Results for crystals with the zinc-blende structure: electronic permittivity, Grüneisen parameter, lattice parameter a and band gap

The electronic permittivity, Grüneisen parameter, lattice parameter a and band gap of 7 crystals with the zinc-blende structure were obtained from PBEsol calculations performed with Quantum ESPRESSO and are collected in the table.

```
crystal  electronic relative permittivity  Grüneisen parameter at 300 K   a (Å)  band gap (eV)
AlN                                 4.606                           0.8  4.3763           3.19
MgO                                 3.104                           0.8  4.5759           3.51
SiC                                 7.041                           0.7  4.3561           1.24
SiGe                               15.069                           0.6  5.5372           0.46
MgS                                 4.150                           0.5  5.6481           3.33
MgSe                                4.774                           0.5  5.9364           2.52
MgTe                                5.648                           0.4  6.4393           2.35
```

Crystals with a larger Grüneisen parameter tend to have a smaller lattice parameter a. A departure from this tendency is seen for MgO and SiC. Although the Grüneisen parameter of MgO (0.8) is larger than that of SiC (0.7), its lattice parameter a is larger, at 4.5759 Å against 4.3561 Å. For the 4 entries that contain magnesium, the Grüneisen parameter averages 0.6. The remaining entries average 0.7.